### Table of basal-plane lattice thermal conductivity at 300 K, maximum zone-centre phonon frequency without LO shift and band gap for crystals that contain beryllium

Below are the basal-plane lattice thermal conductivity at 300 K, maximum zone-centre phonon frequency without LO shift and band gap of 9 crystals that contain beryllium. They were calculated, not measured. The method was PBEsol, and the program was VASP. Mean atomic masses come from the formulas alone. No calculation was needed for them.

| crystal | mean atomic mass (u) | basal-plane lattice thermal conductivity at 300 K (W/(m K)) | max. phonon at Γ, no LO shift (cm⁻¹) | band gap (eV) |
|---|---|---|---|---|
| LiBeP (P4/nmm) | 16 | 12 | 627 | 1.056 |
| CaBe2N2 (I4/mcm) | 17 | 16 | 1113 | 2.405 |
| NaBeP (P6_3/mmc) | 21 | 19 | 656 | 1.342 |
| LiBePS4 (I-4) | 25 | 6 | 575 | 2.614 |
| SrBe2N2 (I4/mcm) | 27 | 18 | 1050 | 1.903 |
| NaBeAs (P6_3/mmc) | 36 | 14 | 584 | 1.236 |
| BaBe2N2 (I4/mcm) | 37 | 15 | 1011 | 1.238 |
| LiBeSb (P6_3mc) | 46 | 11 | 462 | 0.804 |
| NaBeSb (P6_3/mmc) | 51 | 9 | 534 | 0.852 |

No crystal in the table exceeds the basal-plane lattice thermal conductivity at 300 K of NaBeP, which is 19 W/(m K). None falls below that of LiBePS4, which is 6 W/(m K). The table shows a tendency. A higher maximum zone-centre phonon frequency without LO shift usually comes with a higher basal-plane lattice thermal conductivity at 300 K. An exception appears with CaBe2N2 and NaBeP. With 1113 cm⁻¹, CaBe2N2 has the higher maximum zone-centre phonon frequency without LO shift, while NaBeP has 656 cm⁻¹. The basal-plane lattice thermal conductivity at 300 K of CaBe2N2, 16 W/(m K), is lower than the 19 W/(m K) of NaBeP. Split the table into the 3 crystals that contain lithium and the others. The mean basal-plane lattice thermal conductivity at 300 K is 10 W/(m K) in the first group. It is 15 W/(m K) in the second. LiBePS4 and NaBeAs are close in maximum zone-centre phonon frequency without LO shift, with 575 cm⁻¹ and 584 cm⁻¹. They are far apart in basal-plane lattice thermal conductivity at 300 K, with 6 W/(m K) and 14 W/(m K). The series CaBe2N2 16 W/(m K), SrBe2N2 18 W/(m K), BaBe2N2 15 W/(m K) follows one group of the periodic table downward. The basal-plane lattice thermal conductivity at 300 K shows no steady trend along it. The band gaps here come from PBEsol. They are usually smaller than measured band gaps.